### Calculated outward shift of the neighbours, defect formation energy and density of states near the Fermi level of point defects in crystals that contain selenium

Below are rev-vdW-DF2 values of outward shift of the neighbours, defect formation energy and density of states near the Fermi level for 10 point defects in crystals that contain selenium, all calculated with VASP 6.6.1.

| crystal | crystal structure | defect | mean outward shift of neighbours (Å) | defect formation energy (eV) | DOS within 0.4 eV of the Fermi level (states/eV per atom) |
|---|---|---|---|---|---|
| HfPtSe4 | P-3m1 | Pt-on-Se antisite (next to 3 Hf), cell of 24 atoms | -0.104 | 1.5 | 0.07 |
| NbMo3Se4S4 | Pm | S vacancy (site 1 of 4), cell of 23 atoms | -0.072 | 3.0 | 0.20 |
| PtSnSe4 | P-3m1 | Se-on-Pt antisite, cell of 24 atoms | 0.150 | 1.6 | 0.25 |
| Ta2PdSe6 | C2/m | Se vacancy (site 3 of 3), cell of 26 atoms | 0.054 | 2.7 | 0.33 |
| NbW2MoSe8 | Pmm2 | Se vacancy (next to 2 Mo and 1 W), cell of 23 atoms | -0.036 | 3.2 | 0.35 |
| PtTeSe | P3m1 | Pt-on-Te antisite, cell of 27 atoms | -0.152 | 0.9 | 0.33 |
| Nb2Mo2Se7S | P3m1 | Se vacancy (site 4 of 7), cell of 35 atoms | 0.163 | 2.6 | 0.37 |
| Pt4TeSe3S4 | Cm | S-on-Se antisite (site 3 of 3), cell of 24 atoms | -0.037 | -0.1 | 0.21 |
| NiTeSe | P3m1 | Se vacancy, cell of 26 atoms | 0.181 | 1.3 | 0.54 |
| CrTeSe | P3m1 | Te vacancy, cell of 26 atoms | 0.171 | 1.5 | 0.52 |

The highest density of states near the Fermi level in the table belongs to the Se vacancy in NiTeSe (0.54 states/eV per atom), the lowest density of states near the Fermi level to the Pt-on-Se antisite in HfPtSe4 (0.07 states/eV per atom). Across the table, a higher density of states near the Fermi level and a larger outward shift of the neighbours generally occur together.

The Pt-on-Te antisite in PtTeSe runs against this trend: its density of states near the Fermi level is higher than that of the S-on-Se antisite in Pt4TeSe3S4 (0.33 states/eV per atom against 0.21 states/eV per atom), yet its outward shift of the neighbours is smaller (-0.152 Å against -0.037 Å). Grouping the crystals by whether they contain platinum gives a mean density of states near the Fermi level of 0.21 states/eV per atom for the 4 that do and 0.39 states/eV per atom for the others.